Computed surface energy and work function for films that contain rhodium

The table lists the calculated surface energy and work function of 9 films that contain rhodium, obtained at the PBEsol level with VASP 6.6.1.

| crystal | crystal structure | film | surface energy (J/m²) | work function (eV) |
|---|---|---|---|---|
| Rh3Te2(100) | Cmcm | 3.7 Å | 0.7 | 4.561 |
| RhAs2(001) | P2_1/c | 5.6 Å | 1.1 | 4.764 |
| LaRhSi3(100) | I4mm | 4.2 Å | 1.4 | 4.148 |
| MnRh2Sn(110) | Heusler | 4.4 Å | 1.7 | 4.652 |
| AlRh3(0001) | P6_3/mmc | 8.6 Å | 2.2 | 4.871 |
| PtRh(110) | P4/mmm | 3.8 Å | 2.5 | 5.676 |
| Al6Co2RhRu3(100) | P2/m | 6.2 Å | 2.6 | 4.828 |
| RhW(100) | Pmma | 11.0 Å | 2.8 | 4.991 |
| RhRu2(001) | Cmcm | 6.4 Å | 2.9 | 5.226 |

The surface energy and the work function tended to go up together in this table. The tendency did not hold for RhW(100) and PtRh(110). Although RhW(100) had the higher surface energy, 2.8 J/m² against 2.5 J/m², its work function was smaller (4.991 eV against 5.676 eV). The highest surface energy belonged to RhRu2(001) (2.9 J/m²), the lowest to Rh3Te2(100) (0.7 J/m²).